Table of bulk modulus, lattice parameter a and entropy at 298 K for crystals with the Heusler structure

We calculated the bulk modulus, lattice parameter a and entropy at 298 K of 9 crystals with the Heusler structure. The method was PET-OMAD-S. The program was UPET 0.3.1. The results are collected in the table below.

| crystal | bulk modulus (GPa) | a (Å) | entropy at 298 K (J/(K·mol of atoms)) |
|---|---|---|---|
| YInAg2 | 82.2 | 6.877 | 45.12 |
| YInCu2 | 90.4 | 6.538 | 40.25 |
| YInAu2 | 100.0 | 6.881 | 49.19 |
| ZrInCu2 | 119.7 | 6.343 | 37.68 |
| ScInPd2 | 125.4 | 6.482 | 39.37 |
| HfAlCu2 | 133.4 | 6.138 | 35.05 |
| Al2CoCu | 153.5 | 5.767 | 27.19 |
| Al2CuRh | 155.9 | 5.928 | 30.43 |
| LuRu2Sn | 161.6 | 6.456 | 35.98 |

There is a tendency in the table. Crystals with a higher bulk modulus generally show a lower entropy at 298 K. It holds for most crystals, but not necessarily for all. Not every crystal follows this trend. Compare LuRu2Sn with Al2CoCu. LuRu2Sn has the higher bulk modulus of the two, 161.6 GPa against 153.5 GPa. Yet its entropy at 298 K is higher, 35.98 J/(K·mol of atoms) against 27.19 J/(K·mol of atoms). Consider YInCu2 90.4 GPa, YInAg2 82.2 GPa, YInAu2 100.0 GPa. From one crystal to the next, one element moves down its group. The bulk modulus goes up at some steps and down at others. Which crystal has the highest bulk modulus? The answer is LuRu2Sn, with 161.6 GPa. The lowest bulk modulus is found for YInAg2, with 82.2 GPa.